Comparing ionisation energy, electron affinity and minimum direct gap across films with (001) faces

The table below gives the ionisation energy, electron affinity and minimum direct gap for 9 films with (001) faces. All numbers come from HSE06@PBE calculations run in GPAW 26.7.0. The atomic positions and cells were relaxed with PBE beforehand.

| crystal | crystal structure | film | ionisation energy (eV) | electron affinity (eV) | minimum direct gap (eV) |
|---|---|---|---|---|---|
| SnO2(001) | Pbcn | 5.3 Å | 8.7 | 6.548 | 2.158 |
| GeO2(001) | – | 7 Å, Ge at the surface | 8.5 | 6.487 | 2.019 |
| BiSeCl(001) | Pnma | 15.6 Å | 6.5 | 4.171 | 2.389 |
| MgC2(001) | I4/mmm | 11.3 Å | 7.6 | 3.990 | 3.921 |
| Na4SnS4(001) | P-42_1c | 14.0 Å | 6.6 | 3.639 | 3.001 |
| Si(001) | Cmcm | 12.8 Å, H-capped | 4.8 | 3.619 | 1.199 |
| PbSe(001) | rock salt | 18.6 Å | 4.8 | 3.559 | 1.223 |
| Si2Ge(001) | C2/m | 13.5 Å, H-capped | 4.8 | 3.437 | 1.365 |
| Rb5H4Cl(001) | I4/mmm | 12.4 Å | 4.3 | 0.723 | 3.626 |

The largest electron affinity in the table belongs to SnO2(001) (6.548 eV). The smallest electron affinity belongs to Rb5H4Cl(001) (0.723 eV). Crystals with a larger electron affinity tend to have a higher ionisation energy as well. This is a general trend and not a strict rule. One exception can be seen when BiSeCl(001) is compared with MgC2(001). BiSeCl(001) has the larger electron affinity, 4.171 eV against 3.990 eV. But its ionisation energy is lower, 6.5 eV against 7.6 eV. A similar electron affinity does not mean a similar ionisation energy. Na4SnS4(001) and Si(001) show this with an electron affinity of 3.639 eV and 3.619 eV, but an ionisation energy of 6.6 eV and 4.8 eV.